Using r2SCAN in the unnamed plane-wave code, we calculated the outward shift of the neighbours, maximum shift of a host atom and defect formation energy of 10 nitrogen vacancies, and the results are listed below.

```
crystal,crystal structure,defect,mean outward shift of neighbours (Å),max. shift of a host atom (Å),defect formation energy (eV)
Ge5SnN8,Pm,"N vacancy (site 4 of 8), cell of 27 atoms",-0.068,0.08,2.87
HfTi2NbN4,C2/m,"N vacancy (next to 2 Hf, 1 Nb and 3 Ti), cell of 31 atoms",0.052,0.13,2.98
YSc2Ga2N5,R-3m,"N vacancy (next to 3 Ga and 3 Sc), cell of 29 atoms",0.080,0.09,3.14
Ti2AlN3,C2/m,"N vacancy (site 3 of 4), cell of 35 atoms",0.059,0.10,3.32
ZrHfTiN3,Imm2,"N vacancy (site 1 of 3), cell of 29 atoms",0.053,0.12,3.36
Nb2V2CN3,Imm2,"N vacancy (next to 3 Nb and 3 V), cell of 31 atoms",0.034,0.10,3.43
InAlN2,I-42d,"N vacancy, cell of 31 atoms",0.190,0.20,3.59
Si5GeN8,Pm,"N vacancy (site 3 of 8), cell of 27 atoms",-0.071,0.14,3.80
ScAlN2,C2/m,"N vacancy (next to 2 Al and 4 Sc), cell of 23 atoms",0.036,0.12,4.26
AlGa2N3,Cm,"N vacancy (site 6 of 6), cell of 35 atoms",-0.039,0.15,5.28
```

The table spans maximum shift of a host atom values from 0.08 Å for the N vacancy in Ge5SnN8 up to 0.20 Å for the N vacancy in InAlN2. In most cases, the crystals with a higher defect formation energy also show a larger maximum shift of a host atom. Exceptions exist. For the N vacancy in Nb2V2CN3, the defect formation energy is 3.43 eV and the maximum shift of a host atom 0.10 Å, for the N vacancy in HfTi2NbN4 they are 2.98 eV and 0.13 Å, so the defect formation energy of the N vacancy in Nb2V2CN3 is higher while its maximum shift of a host atom is smaller. Of the crystals listed, 4 contain aluminium. Their mean maximum shift of a host atom is 0.14 Å, while the others have a mean of 0.11 Å.

For the defects, charge is zero, and energies are for exchanging atoms with the pure elements.